# Calculated change in volume per atom and distance to the site's neighbours of tungsten-doped crystals

This page collects calculated change in volume per atom and distance to the site's neighbours for 10 tungsten-doped crystals. The calculations used HSE06 as implemented in the unnamed plane-wave code.

```
crystal  crystal structure                     defect  change in volume (%)  mean distance to neighbours (Å)
ZnS                 P6_3mc  W-doped, cell of 48 atoms                  0.32                             2.35
HfB2                P6/mmm  W-doped, cell of 24 atoms                 −1.88                             2.48
Al5Mo               P6_322  W-doped, cell of 36 atoms                  0.02                             2.78
Pd                     fcc  W-doped, cell of 27 atoms                 −0.09                             2.70
Nb4O5             P4_2/nmc  W-doped, cell of 36 atoms                 −0.41                             2.11
Ti                  P6/mmm  W-doped, cell of 48 atoms                 −0.16                             2.86
Au5Sn                  R32  W-doped, cell of 24 atoms                 −0.41                             2.91
MgMoO4                C2/m  W-doped, cell of 24 atoms                  0.25                             1.77
VIr                 P4/mmm  W-doped, cell of 32 atoms                  0.81                             2.68
Mo3Ge                Pm-3n  W-doped, cell of 32 atoms                  0.11                             2.85
```

We see no clear link between the distance to the site's neighbours and the change in volume per atom among these crystals.